## Crystals that contain tungsten: densities of states near the Fermi level

Using VASP 6.6.1 with LAK, the densities of states near the Fermi level were calculated for 9 crystals that contain tungsten. The table below shows what came out. These calculations did not relax the structures themselves. The structures had already been relaxed with PBE. The mean atomic mass is given for reference. It follows from the formula and is not something the calculations produce.

\begin{tabular}{lrrr}
\hline
crystal & structure & DOS within 0.2 eV of the Fermi level (states/eV per atom) & mean atomic mass (u) \\
\hline
Hf3Ga2W3 & R32 & 0.885 & 153.3 \\
W4SN & I-4m2 & 0.746 & 130.2 \\
Nb3W4Mo & Cmm2 & 0.606 & 138.8 \\
KCuWN2 & P-4m2 & 0.535 & 62.9 \\
HfNb2WSi4 & Pm & 0.465 & 82.6 \\
NbW2C3 & Immm & 0.424 & 82.8 \\
Nb4WC5 & R-3m & 0.423 & 61.6 \\
W5Mo & Cmmm & 0.375 & 169.2 \\
WSiGe & I4mm & 0.099 & 94.9 \\
\hline
\end{tabular}

The crystal with the highest density of states near the Fermi level is Hf3Ga2W3 (0.885 states/eV per atom), and the one with the lowest density of states near the Fermi level is WSiGe (0.099 states/eV per atom). If we compare the mean atomic mass with the density of states near the Fermi level, no clear pattern appears. Knowing one of them here does not tell us much about the other.